The density and mean nearest-neighbour distance given here for 9 crystals of space group P4mm are calculated values, obtained with PBEsol in GPAW. The mean atomic mass listed in the table is obtained from the formula alone.

| crystal | density (g/cm³) | mean nearest-neighbour distance (Å) | mean atomic mass (u) |
|---|---|---|---|
| InAuTeSe | 9.048 | 2.77 | 130 |
| In4Ni3Sn | 8.883 | 2.75 | 94 |
| Hf2Si2SeS | 8.532 | 2.62 | 87 |
| In5Ag2Sn | 8.307 | 3.03 | 114 |
| AlAuTeSe | 8.227 | 2.66 | 108 |
| In5CuAgSn | 8.177 | 2.96 | 108 |
| In2BiP | 7.641 | 2.81 | 117 |
| TiAlCu2 | 6.234 | 2.53 | 50 |
| KIn2PC | 4.149 | 2.48 | 62 |

Values of mean nearest-neighbour distance extend from 2.48 Å, calculated for KIn2PC, up to 3.03 Å, calculated for In5Ag2Sn. As a rule, crystals whose mean nearest-neighbour distance is larger also have a higher mean atomic mass.

An exception is formed by In5Ag2Sn and InAuTeSe: In5Ag2Sn has the larger mean nearest-neighbour distance (3.03 Å against 2.77 Å), yet its mean atomic mass is lower (114 u against 130 u). Although the mean nearest-neighbour distance is almost equal for InAuTeSe (2.77 Å) and In4Ni3Sn (2.75 Å), the mean atomic mass differs markedly, being 130 u and 94 u respectively. It cannot be concluded from these calculations that all of the crystals can be made. Some exist only on paper.